### Table of shear modulus, transverse speed of sound and mean nearest-neighbour distance for crystals that contain sulfur

The following table gives calculated shear modulus, transverse speed of sound and mean nearest-neighbour distance for 11 crystals that contain sulfur. The calculations used PET-OMat-S+D3(BJ) as implemented in UPET 0.3.1.

```
crystal,shear modulus (GPa),transverse speed of sound (km/s),mean nearest-neighbour distance (Å)
ZrHfSi2S2 (Imma),102,3.9,2.5772
Li2S (antifluorite),36,4.5,2.4075
AlIn3S6 (R3),29,2.5,2.4647
CuInS2 (P-4m2),24,2.2,2.3422
Lu2CdS4 (spinel),24,2.0,2.5721
Na2S (antifluorite),17,3.0,2.7885
Zn3Cd8HgSe10S2 (P1),16,1.7,2.5265
Cd6SeS5 (P-62m),16,1.6,2.7084
MgCd4TeS4 (I-4m2),14,1.8,2.5458
Na2Se2S (Cmc2_1),13,1.9,2.5350
CsInP2S6 (Imm2),8,1.6,2.2919
```

In most pairs of crystals, the one whose transverse speed of sound is higher also has the higher shear modulus. Na2Se2S has a higher transverse speed of sound than Cd6SeS5 (1.9 km/s against 1.6 km/s), yet its shear modulus is lower, at 13 GPa against 16 GPa. Of all entries, the highest shear modulus belongs to ZrHfSi2S2 (102 GPa) and the lowest shear modulus to CsInP2S6 (8 GPa).